Below are the gap between filled and empty levels and maximum shift of a host atom of 18 point defects in crystals that contain potassium. All values were calculated with PBE in the unnamed plane-wave code.

```
crystal       crystal structure                                      defect  gap between filled and empty levels (eV)  max. shift of a host atom (Å)
RbK5S6                     Amm2            O interstitial, cell of 37 atoms                                     1.346                            0.3
KCrP2S7                      C2            S interstitial, cell of 34 atoms                                     1.079                            1.3
KCrO2                      C2/m            H interstitial, cell of 33 atoms                                     0.859                            0.5
KSn2Cl5                  I4/mcm  Cl vacancy (1-fold site), cell of 31 atoms                                     0.471                            0.7
K2MnPI                     Ima2          P-on-Mn antisite, cell of 30 atoms                                     0.439                            0.6
K2GeAs2                    Ibam                As vacancy, cell of 29 atoms                                     0.227                            0.3
K5Te3                      I4/m           Li interstitial, cell of 33 atoms                                     0.000                            0.5
CsKPdBr4                   Pmmm                 K vacancy, cell of 27 atoms                                     0.000                            0.1
KBa4Sb3O                 I4/mcm           Ba interstitial, cell of 37 atoms                                     0.000                            1.6
KTaO3          cubic perovskite                 O vacancy, cell of 39 atoms                                     0.000                            0.1
K4ZnAs2                    R-3m   K vacancy (9-fold site), cell of 27 atoms                                     0.000                            0.4
K2TaNbO6                 P4/mmm  O vacancy (next to 2 Nb), cell of 39 atoms                                     0.000                            0.2
KBa3Ru2O9              P6_3/mmc            O interstitial, cell of 31 atoms                                     0.000                            1.8
KBrO3                       R3m                 K vacancy, cell of 44 atoms                                     0.000                            0.3
KNaH2S2                      Pm            K interstitial, cell of 37 atoms                                     0.000                            2.3
KNbO3                      P4mm   O vacancy (6-fold site), cell of 29 atoms                                     0.000                            0.5
K4Na2Al2As3P                 Cm                Na vacancy, cell of 23 atoms                                     0.000                            0.3
K2BaSi4                    Ima2  K vacancy (10-fold site), cell of 27 atoms                                     0.000                            1.6
```

In this set, the maximum shift of a host atom did not follow the gap between filled and empty levels in any recognisable pattern. The mean maximum shift of a host atom was 1.7 Å for the 3 crystals that contain barium, against 0.6 Å for the rest.